**Values of maximum shift of a host atom and maximum gap near the Fermi level in point defects in crystals that contain germanium**

This entry gives the calculated maximum shift of a host atom and maximum gap near the Fermi level for 12 point defects in crystals that contain germanium, obtained with rev-vdW-DF2 in VASP 6.6.1.

| crystal | crystal structure | defect | max. shift of a host atom (Å) | max. gap near the Fermi level (eV) |
|---|---|---|---|---|
| GeSb2S4 | – | S-on-Sb antisite (site 2 of 2), sheet, cell of 28 atoms | 1.1 | 0.656 |
| GeBi3SbTe7 | P3m1 | Te interstitial, cell of 37 atoms | 1.1 | 0.205 |
| GeSe | Pnma | Se vacancy, cell of 31 atoms | 0.5 | 0.552 |
| Ge3SnTe2Se2 | R3m | Ge-on-Te antisite (3-fold site), cell of 32 atoms | 0.3 | 0.300 |
| Sc2Ge2Te5 | P-3m1 | Ge vacancy, cell of 35 atoms | 0.3 | 0.738 |
| ScGe2SbTe5 | P3m1 | Ge-on-Te antisite (next to 6 Ge), cell of 36 atoms | 0.3 | 0.353 |
| GeBiSbSe4 | R3m | Se-on-Sb antisite, cell of 28 atoms | 0.2 | 0.325 |
| Ge2SbAsTe5 | P3m1 | Te vacancy (next to 3 Ge and 3 Sb), cell of 35 atoms | 0.2 | 0.293 |
| GeBiSb3Te7 | P3m1 | Sb vacancy (site 2 of 3), cell of 35 atoms | 0.2 | 0.337 |
| GeSb4Te7 | P-3m1 | Sb vacancy (site 1 of 2), cell of 35 atoms | 0.2 | 0.275 |
| Ge2SeS | Pmn2_1 | S-on-Se antisite, +2.4% biaxial strain in the (010) plane, cell of 32 atoms | 0.1 | 1.150 |
| GeBi2Sb2Te7 | P-3m1 | Bi-on-Sb antisite, cell of 36 atoms | 0.1 | 0.266 |

The maximum gap near the Fermi level ranges from 0.205 eV for the Te interstitial in GeBi3SbTe7 to 1.150 eV for the S-on-Se antisite in Ge2SeS. The maximum shift of a host atom and the maximum gap near the Fermi level show no clear relation in this table. A mean maximum gap near the Fermi level of 0.339 eV holds for the 8 crystals that contain antimony, against 0.685 eV for the rest.